Values of longitudinal speed of sound and net spin moment per atom for crystals of the CsCl type

In the following table, 16 crystals of the CsCl type are compared by their longitudinal speed of sound and net spin moment per atom, as calculated with PBEsol in VASP 6.6.1.

```
crystal,longitudinal speed of sound (km/s),net moment per atom (μB)
MnFe,6.9,1.520
MnCo,6.6,2.000
FeRu,6.1,1.403
GaFe,6.0,0.337
TiCu,5.5,0.426
TaFe,4.9,0.431
InCo,4.7,0.172
ZrCu,4.7,0.000
CoSn,4.0,0.304
CaMn,4.0,1.910
GdCu,3.6,3.576
HfV,3.6,0.959
GdZn,3.4,3.738
ErZn,3.4,1.192
GdAg,3.3,3.602
CePt,3.1,0.379
```

Of the crystals listed, GdZn has the largest net spin moment per atom, at 3.738 μB, and ZrCu has the smallest, at 0.000 μB. The longitudinal speed of sound and the net spin moment per atom of these crystals show no evident connection.